**The gap between filled and empty levels and maximum atomic spin moment of point defects in crystals that contain oxygen**

In the table that follows, 17 point defects in crystals that contain oxygen are listed together with their gap between filled and empty levels and maximum atomic spin moment, as calculated with HSE03 in the unnamed plane-wave code. All calculations were performed on structures that had been relaxed with PBE beforehand.

```
crystal       crystal structure                                             defect  gap between filled and empty levels (eV)  max. spin moment of an atom (μB)
CuAsH2O4                 Pna2_1          H vacancy (site 1 of 2), cell of 31 atoms                                     0.000                              0.47
ZnSiO3                     C2/m                       Zn vacancy, cell of 29 atoms                                     0.000                              0.46
SnP2O7                      P-1                          N-doped, cell of 40 atoms                                     2.844                              0.53
Ba2Sr2RuMoO8               Amm2         Ba vacancy (site 1 of 2), cell of 27 atoms                                     0.643                              0.63
Mg4Zn3O7                   C2/m                          N-doped, cell of 42 atoms                                     1.090                              0.46
BiPO5                        Cc                         Ge-doped, cell of 42 atoms                                     0.866                              0.13
NaLiTaNbO6                   R3                       Nb vacancy, cell of 39 atoms                                     0.719                              0.67
KBa3Ru2O9              P6_3/mmc          O vacancy (6-fold site), cell of 29 atoms                                     0.000                              1.32
Sc2ZnGeO6                    R3  Zn-on-Sc antisite (site 1 of 2), cell of 40 atoms                                     0.000                              0.17
LiTaO3                      R3c                Li-on-Ta antisite, cell of 40 atoms                                     0.000                              0.81
Li2TaNbO6                    R3                       Nb vacancy, cell of 39 atoms                                     0.000                              0.91
Zr4HfO10                   I4/m                          V-doped, cell of 60 atoms                                     2.088                              0.95
Mg2ZnO3                    Immm                                           16.7% As                                     0.421                              0.35
BiFeO3                      R3c                        O vacancy, cell of 29 atoms                                     1.235                              3.93
AlGaIn2O6                 P-6m2                         Pb-doped, cell of 30 atoms                                     0.294                              0.17
ZnAlInO4                    R3m                       Zn vacancy, cell of 48 atoms                                     0.057                              0.44
Mg2SnO4                    Imma                         In-doped, cell of 28 atoms                                     0.334                              0.31
```

For these crystals, knowledge of the maximum atomic spin moment gives no clear indication of the gap between filled and empty levels.